Computed work function and density of states near the Fermi level for films with (100) faces

We report here the work function and density of states near the Fermi level of 13 films with (100) faces, as calculated at the PBE level in VASP 6.6.1. The geometries were taken from earlier relaxations performed with PBEsol.

\begin{tabular}{lrrrr}
\hline
crystal & crystal structure & film & work function (eV) & DOS within 0.2 eV of the Fermi level (states/eV per atom) \\
\hline
Ba4Sr(100) & I4/m & 16.2 Å & 2.3 & 1.3 \\
YNi2B2C(100) & I4/mmm & 3.5 Å & 4.3 & 0.5 \\
CoPtSi2(100) & Pmn2\_1 & 10.3 Å & 4.7 & 0.4 \\
BaAl4(100) & I4/mmm & 9.0 Å & 3.5 & 0.5 \\
Zr2Si(100) & I4/mcm & 9.8 Å & 2.9 & 0.8 \\
CuAuBi(100) & P4/nmm & 4.2 Å & 4.3 & 0.5 \\
Ni2SiGe(100) & Pmn2\_1 & 5.1 Å & 4.5 & 0.4 \\
Pt2Ge3(100) & Pnma & 8.2 Å & 4.8 & 0.6 \\
LaCo2B2(100) & I4/mmm & 7.1 Å & 3.8 & 0.7 \\
TaNbAsP(100) & Imm2 & 6.7 Å & 4.7 & 0.5 \\
Mn3BP2(100) & – & 8 Å, B at the surface & 4.9 & 0.7 \\
VReSi2Ge2(100) & – & 8 Å, Ge at the surface & 4.4 & 0.8 \\
Rh5Ru(100) & C2/m & 11.3 Å & 4.9 & 1.3 \\
\hline
\end{tabular}

The data show no consistent trend linking the density of states near the Fermi level to the work function.